For 9 crystals of space group Pm-3m I have put together the formation energy, mean nearest-neighbour distance and density below. None of these numbers are measured. They come from PBEsol calculations run in VASP. Unlike the other columns, the mean atomic mass is simply worked out from the formula and is not a computed result.

| crystal | formation energy (eV/atom) | mean atomic mass (u) | mean nearest-neighbour distance (Å) | density (g/cm³) |
|---|---|---|---|---|
| Lu4Bi3P | −0.88 | 169.7 | 2.987 | 10.6 |
| CdSn3S4 | −0.46 | 74.6 | 2.829 | 5.5 |
| Y4SeS3 | −2.05 | 66.3 | 2.760 | 5.2 |
| Yb3SnO | −1.94 | 130.8 | 2.522 | 10.7 |
| Sc3SnB | −0.64 | 52.9 | 2.493 | 4.5 |
| LaY3N4 | −1.70 | 57.7 | 2.483 | 6.3 |
| Ca3VO4 | −2.64 | 29.4 | 2.319 | 3.9 |
| Hf4CN3 | −1.79 | 96.0 | 2.259 | 13.8 |
| LaB6 | −0.56 | 29.1 | 1.847 | 4.8 |

The mean nearest-neighbour distance and the mean atomic mass mostly move together in this table, with a larger mean nearest-neighbour distance usually meaning a higher mean atomic mass. The tendency does not hold for Sc3SnB and Hf4CN3. Although Sc3SnB has a larger mean nearest-neighbour distance (2.493 Å against 2.259 Å), its mean atomic mass (52.9 u) is lower than that of Hf4CN3 (96.0 u).

A further case is CdSn3S4 compared with Yb3SnO. Its mean nearest-neighbour distance is larger, 2.829 Å rather than 2.522 Å, while its mean atomic mass is lower, 74.6 u rather than 130.8 u. The mean nearest-neighbour distance ranges from 1.847 Å for LaB6 up to 2.987 Å for Lu4Bi3P. Yb3SnO and Sc3SnB have nearly the same mean nearest-neighbour distance (2.522 Å and 2.493 Å), but their mean atomic mass differs clearly: 130.8 u against 52.9 u.